I run r2SCAN calculations in VASP 6.6.1 for 10 sulfur-doped crystals that contain fluorine, and the table shows the resulting gap between filled and empty levels, distance to the site's neighbours and maximum atomic spin moment.

```
crystal  crystal structure                     defect  gap between filled and empty levels (eV)  mean distance to neighbours (Å)  max. spin moment of an atom (μB)
KIF4                I4/mcm  S-doped, cell of 24 atoms                                       2.5                             1.78                              0.43
BeF2                P3_121  S-doped, cell of 27 atoms                                       1.7                             2.11                              0.56
Cs2IF               P4/mbm  S-doped, cell of 32 atoms                                       1.4                             4.06                              0.51
SrBrF               P4/nmm  S-doped, cell of 24 atoms                                       1.3                             3.21                              0.52
Al2GaF9               Cmmm  S-doped, cell of 24 atoms                                       1.3                             2.21                              0.56
SrClF               P4/nmm  S-doped, cell of 24 atoms                                       1.3                             3.28                              0.52
PbClF               P4/nmm  S-doped, cell of 24 atoms                                       1.0                             3.31                              0.52
BaIF                P4/nmm  S-doped, cell of 24 atoms                                       0.3                             2.95                              0.39
LiF               wurtzite  S-doped, cell of 36 atoms                                       0.0                             2.33                              0.52
SrF2              fluorite  S-doped, cell of 24 atoms                                       0.0                             2.72                              0.51
```

Between the distance to the site's neighbours and the gap between filled and empty levels, this table shows no clear relation.